**Table of crystals of three elements with Debye temperature, minimum optical phonon frequency and longitudinal speed of sound**

Below are 11 crystals of three elements with their Debye temperature, minimum optical phonon frequency and longitudinal speed of sound. All values are calculated: PBEsol, run in GPAW.

| crystal | elastic Debye temperature (K) | min. optical phonon at Γ (cm⁻¹) | longitudinal speed of sound (km/s) |
|---|---|---|---|
| Sn4Te3Se (P4/mmm) | 228.09 | -47.0 | 3.69 |
| ZnWSe4 (P2/c) | 185.24 | 18.4 | 3.37 |
| Li2CuBr3 (P-3m1) | 223.22 | 40.4 | 3.56 |
| ZnSiAs2 (I-42d) | 364.96 | 72.0 | 5.34 |
| Al4As3P (Pmm2) | 409.01 | 84.0 | 6.21 |
| Mg4GeSn (P4/mmm) | 357.44 | 84.5 | 5.20 |
| LiYTe2 (R-3m) | 224.70 | 93.8 | 3.54 |
| AlNiRh (P3m1) | 469.01 | 104.3 | 6.20 |
| HfMoAs4 (Cm) | 393.80 | 115.1 | 5.28 |
| ZrVN2 (R-3m) | 749.28 | 167.2 | 8.57 |
| Al3PN2 (I-4m2) | 688.35 | 171.7 | 9.06 |

The Debye temperature and the minimum optical phonon frequency tend to rise together in this table. One exception: ZnSiAs2 has a higher Debye temperature than LiYTe2, 364.96 K against 224.70 K, but its minimum optical phonon frequency is lower, 72.0 cm⁻¹ against 93.8 cm⁻¹. I also find Sn4Te3Se and Li2CuBr3 out of line. With 228.09 K for Sn4Te3Se and 223.22 K for Li2CuBr3, Sn4Te3Se has the higher Debye temperature. Its minimum optical phonon frequency, -47.0 cm⁻¹, is still lower than that of Li2CuBr3, 40.4 cm⁻¹. Sn4Te3Se and LiYTe2 have nearly the same Debye temperature, 228.09 K and 224.70 K, but clearly different minimum optical phonon frequencies: -47.0 cm⁻¹ and 93.8 cm⁻¹.

In this table I list a negative frequency where the mode is imaginary. An imaginary mode means the structure is not stable in this form.